**Calculated formation energy, effective hole mass and effective electron mass of crystals of three elements**

For 11 crystals of three elements, the formation energy, effective hole mass and effective electron mass were calculated with PBE+D3. The calculations were performed with SIESTA, and the results are collected in the table.

```
crystal          formation energy (eV/atom)  hole mass (mₑ)  electron mass (mₑ)
GaAgTe2 (I-42d)                     −0.2278            0.09                0.04
In2SeS (P-6m2)                      −0.6017            0.13                0.08
Zn5Te4Se (R3m)                      −0.3458            0.20                0.10
AlAgTe2 (I-42d)                     −0.2992            0.27                0.12
MgHgS2 (P-4m2)                      −0.9499            0.39                0.16
Ag2BrF (P4/nmm)                     −0.7887            0.88                0.28
LiBiO3 (R-3)                        −1.2015            3.27                0.31
Al7InP8 (R3m)                       −0.5785            0.40                0.34
Si3SnO8 (P2)                        −2.3254            1.32                0.35
Ag3PO3 (R3c)                        −0.8247            0.63                0.52
AlP3O9 (Cc)                         −2.2999            4.34                0.80
```

Where the effective hole mass is larger, the effective electron mass is mostly larger too. One deviation from the trend is found when LiBiO3 is compared with Ag3PO3: with a larger effective hole mass (3.27 mₑ against 0.63 mₑ), LiBiO3 nevertheless has an effective electron mass that is smaller (0.31 mₑ against 0.52 mₑ). Another deviation is observed for Ag2BrF and Al7InP8. The larger effective hole mass is obtained for Ag2BrF (0.88 mₑ, against 0.40 mₑ for Al7InP8), but the effective electron mass of Ag2BrF, 0.28 mₑ, is smaller than the value of 0.34 mₑ obtained for Al7InP8.